**Tabulated maximum atomic spin moment and gap between filled and empty levels of point defects in crystals that contain aluminium**

Listed below are 11 point defects in crystals that contain aluminium together with their maximum atomic spin moment and gap between filled and empty levels. These values were obtained from r2SCAN calculations in VASP.

```
crystal     crystal structure                                      defect  max. spin moment of an atom (μB)  gap between filled and empty levels (eV)
ScAlN2                 Pna2_1   N vacancy (site 2 of 2), cell of 31 atoms                              0.15                                      0.59
Al5AsP4                   I-4         Al-on-As antisite, cell of 40 atoms                              0.18                                      0.51
LaAlO3                   R-3c                  Hg-doped, cell of 70 atoms                              0.23                                      0.00
MgAl2O4                  Cmcm                  Na-doped, cell of 42 atoms                              0.28                                      0.00
Al2GaInN4               P-42m            N interstitial, cell of 65 atoms                              0.33                                      1.44
Al3Ga2InN6                 Cm  Ga vacancy (site 1 of 2), cell of 23 atoms                              0.52                                      0.24
AlGa3O6                    R3  Ga vacancy (site 2 of 3), cell of 39 atoms                              0.55                                      0.31
Al2Ga2SnO8               C2/m                Al vacancy, cell of 38 atoms                              0.59                                      0.58
AlN                  wurtzite  close pair of Na dopants, cell of 48 atoms                              0.59                                      0.00
Al2GaInO6                  R3                In vacancy, cell of 39 atoms                              0.59                                      0.40
NbAlO4                   C2/m                                      25% Sn                              0.68                                      1.01
```

The largest maximum atomic spin moment in the table belongs to NbAlO4 with 25% Sn (0.68 μB). The smallest belongs to the N vacancy in ScAlN2 (0.15 μB). Within this set of crystals, the gap between filled and empty levels shows no evident dependence on the maximum atomic spin moment.